For 10 crystals of three elements, band gaps were computed using r2SCAN in VASP, and the results are collected below. Structures used here were first relaxed at the PBEsol level. Mean atomic mass follows from the chemical formula alone and is given for comparison.

| crystal | band gap (eV) | mean atomic mass (u) |
|---|---|---|
| Si3SnO8 (C2) | 4.16 | 27.6 |
| Na6SeC (P-6m2) | 0.00 | 28.6 |
| Si5Ge2C3 (C2) | 0.75 | 32.2 |
| Ga3AlN4 (P3m1) | 2.79 | 36.5 |
| LiTaO3 (R-3c) | 3.79 | 47.2 |
| ZnPdP4 (Pc) | 0.69 | 49.3 |
| Ge4SnC (P3m1) | 0.00 | 70.2 |
| TiAlAg6 (Pmm2) | 0.00 | 90.3 |
| GaAgSn (I4mm) | 0.00 | 98.8 |
| In4SbAs3 (Amm2) | 0.00 | 100.7 |

Crystals with a larger band gap mostly have a lower mean atomic mass, though not in every case. Not every pair fits. LiTaO3 has 3.79 eV for the band gap and Na6SeC has 0.00 eV, but the mean atomic mass of LiTaO3 (47.2 u) is higher than that of Na6SeC (28.6 u).